Silicon-doped crystals and their distance to the site's neighbours and change in volume per atom

Below you'll find 10 silicon-doped crystals with their distance to the site's neighbours and change in volume per atom. These are calculated values. The method was r2SCAN, run in the unnamed plane-wave code.

```
crystal     crystal structure                      defect  mean distance to neighbours (Å)  change in volume (%)
Bi2O3                    P31c  Si-doped, cell of 40 atoms                           1.5769                   3.2
Li2PNO2                Cmc2_1  Si-doped, cell of 36 atoms                           1.6741                   1.6
PtS                  P4_2/mmc  Si-doped, cell of 32 atoms                           2.3126                   0.3
ZnS                       R3m  Si-doped, cell of 40 atoms                           2.3976                   0.6
AlGa2AsP2                P3m1  Si-doped, cell of 24 atoms                           2.4049                  −0.1
Ge                   P6_3/mmc  Si-doped, cell of 32 atoms                           2.4207                  −0.4
AlIn4Sb2P3                R3m  Si-doped, cell of 30 atoms                           2.4837                  −1.9
CdAs2                  I4_122  Si-doped, cell of 24 atoms                           2.4885                  −0.2
AlInBiAs                  R3m  Si-doped, cell of 28 atoms                           2.5461                  −0.3
GaAg3              Cu3Au type  Si-doped, cell of 32 atoms                           2.8708                  −0.2
```

Si-doped Bi2O3 comes out with the largest change in volume per atom, 3.2 %. At the other end is Si-doped AlIn4Sb2P3, with −1.9 %. Crystals with a larger change in volume per atom mostly have a smaller distance to the site's neighbours. It is a tendency, not a strict rule. Against this, Si-doped GaAg3 has a larger change in volume per atom than Si-doped AlIn4Sb2P3 (−0.2 % against −1.9 %). Its distance to the site's neighbours, 2.8708 Å, is larger than that of Si-doped AlIn4Sb2P3, 2.4837 Å. For the 3 crystals that contain aluminium, I get a mean change in volume per atom of −0.8 %. The remaining ones give 0.7 %.